**Density of states near the Fermi level, maximum shift of a host atom and defect formation energy for a set of point defects in crystals that contain selenium**

Listed below are 12 point defects in crystals that contain selenium with their density of states near the Fermi level, maximum shift of a host atom and defect formation energy. These are calculated values, obtained with r2SCAN+rVV10 in VASP.

| crystal | crystal structure | defect | DOS within 0.4 eV of the Fermi level (states/eV per atom) | max. shift of a host atom (Å) | defect formation energy (eV) |
|---|---|---|---|---|---|
| TaMoTe2Se2 | P3m1 | H interstitial, cell of 25 atoms | 0.264 | 0.082 | -0.900 |
| ZrMoTe2Se2 | Pm | Se-on-Te antisite (3-fold site), cell of 24 atoms | 0.462 | 0.215 | -0.652 |
| Pt3Se4S2 | C2/m | Pt-on-S antisite, cell of 27 atoms | 0.188 | 0.618 | 1.254 |
| PtSeS | P3m1 | Se-on-Pt antisite (next to 6 S), cell of 36 atoms | 0.109 | 0.154 | 2.444 |
| NbW3Se8 | Pmm2 | Se vacancy (site 4 of 4), cell of 23 atoms | 0.173 | 0.256 | 2.940 |
| TiMo3Te6Se2 | P3m1 | Se vacancy (next to 3 Mo), cell of 35 atoms | 0.346 | 0.529 | 3.362 |
| NbMoTe2Se2 | P-6m2 | Mo-on-Te antisite, cell of 24 atoms | 0.517 | 0.187 | 3.731 |
| HfMoTeSe3 | P3m1 | Te-on-Hf antisite, cell of 24 atoms | 0.267 | 0.235 | 3.879 |
| ScGeSbSe4 | R3m | Se vacancy (next to 3 Sc), cell of 27 atoms | 0.264 | 0.293 | 4.145 |
| TaWSe4 | P-6m2 | Se-on-W antisite, cell of 24 atoms | 0.469 | 0.168 | 4.401 |
| TaW2MoSe8 | Pmm2 | W-on-Se antisite (site 1 of 4), cell of 24 atoms | 0.066 | 0.099 | 4.580 |
| ZrTiSe2S2 | P-3m1 | Zr vacancy, cell of 23 atoms | 0.439 | 0.020 | 7.765 |

Of the crystals in the table, the Mo-on-Te antisite in NbMoTe2Se2 has the highest density of states near the Fermi level, at 0.517 states/eV per atom, and the W-on-Se antisite in TaW2MoSe8 has the lowest density of states near the Fermi level, at 0.066 states/eV per atom. As far as this table shows, the defect formation energy gives no clear indication of the density of states near the Fermi level.